Elastic constant C13, phonon-limited electron mobility at 300 K, phonon-limited hole mobility at 300 K and lattice parameter c for crystals with the wurtzite structure

Here are elastic constant C13, phonon-limited electron mobility at 300 K, phonon-limited hole mobility at 300 K and lattice parameter c for 6 crystals with the wurtzite structure. The calculations used PBEsol and were carried out in Quantum ESPRESSO. Mobilities combine HSE06 bands (VASP) with GGA electron–phonon couplings (Quantum ESPRESSO).

| crystal | C13 (GPa) | electron mobility at 300 K (cm²/(V s)) | hole mobility at 300 K (cm²/(V s)) | c (Å) |
|---|---|---|---|---|
| CdSe | 37.70 | 715.0 | 41.4 | 7.0302 |
| MgSe | 35.55 | 280.6 | 19.0 | 6.7769 |
| MgS | 43.80 | 189.8 | 16.2 | 6.4206 |
| AlP | 45.72 | 306.8 | 99.6 | 6.3367 |
| ZnS | 47.28 | 458.9 | 41.0 | 6.2019 |
| AlN | 107.17 | 792.6 | 69.6 | 4.9886 |

Where the elastic constant C13 is higher, the lattice parameter c is usually smaller. CdSe and MgSe run against this tendency. The elastic constant C13 of CdSe is higher, at 37.70 GPa against 35.55 GPa. Yet its lattice parameter c is larger, at 7.0302 Å against 6.7769 Å. The elastic constant C13 ranges from 35.55 GPa for MgSe to 107.17 GPa for AlN.